**Films that contain titanium: surface energy and mean nearest-neighbour distance**

Here are 13 films that contain titanium with their surface energy and mean nearest-neighbour distance. These values come from MEAM calculations run in LAMMPS.

```json
[
  {"crystal": "TiPd3(0001)", "crystal structure": "P6_3/mmc", "film": "11.3 Å", "surface energy (J/m²)": 2.02, "mean nearest-neighbour distance (Å)": 2.744},
  {"crystal": "TiAl(101)", "crystal structure": "P4/mmm", "film": "4.6 Å", "surface energy (J/m²)": 1.36, "mean nearest-neighbour distance (Å)": 2.835},
  {"crystal": "TiCo3(111)", "crystal structure": "Cu3Au type", "film": "10.2 Å", "surface energy (J/m²)": 2.35, "mean nearest-neighbour distance (Å)": 2.479},
  {"crystal": "TiN(001)", "crystal structure": "rock salt", "film": "14.6 Å", "surface energy (J/m²)": 1.30, "mean nearest-neighbour distance (Å)": 2.090},
  {"crystal": "TiPt(100)", "crystal structure": "Pmma", "film": "6.9 Å", "surface energy (J/m²)": 2.52, "mean nearest-neighbour distance (Å)": 2.777},
  {"crystal": "TiAl2(010)", "crystal structure": "Cmmm", "film": "6.1 Å", "surface energy (J/m²)": 1.93, "mean nearest-neighbour distance (Å)": 2.849},
  {"crystal": "Ti2Ni(111)", "crystal structure": "antifluorite", "film": "16.9 Å", "surface energy (J/m²)": 2.43, "mean nearest-neighbour distance (Å)": 2.431},
  {"crystal": "Ti2Pd(100)", "crystal structure": "I4/mmm", "film": "7.7 Å", "surface energy (J/m²)": 2.86, "mean nearest-neighbour distance (Å)": 2.679},
  {"crystal": "TiPt3(111)", "crystal structure": "Cu3Au type", "film": "6.8 Å", "surface energy (J/m²)": 2.23, "mean nearest-neighbour distance (Å)": 2.780},
  {"crystal": "TiAlNi2(110)", "crystal structure": "Heusler", "film": "8.2 Å", "surface energy (J/m²)": 2.00, "mean nearest-neighbour distance (Å)": 2.468},
  {"crystal": "TiAl3Ni2(10-10)", "crystal structure": "P-3m1", "film": "7.2 Å", "surface energy (J/m²)": 1.26, "mean nearest-neighbour distance (Å)": 2.491},
  {"crystal": "Ti2Pd3(001)", "crystal structure": "Cmcm", "film": "6.9 Å", "surface energy (J/m²)": 2.17, "mean nearest-neighbour distance (Å)": 2.674},
  {"crystal": "TiAl4Ni(010)", "crystal structure": "Amm2", "film": "5.9 Å", "surface energy (J/m²)": 1.45, "mean nearest-neighbour distance (Å)": 2.646}
]
```

Mean nearest-neighbour distance and surface energy don't seem to be connected in any obvious way here. The mean nearest-neighbour distance hardly separates TiCo3(111) (2.479 Å) from TiAl3Ni2(10-10) (2.491 Å), but the surface energy does: 2.35 J/m² for the first and 1.26 J/m² for the second.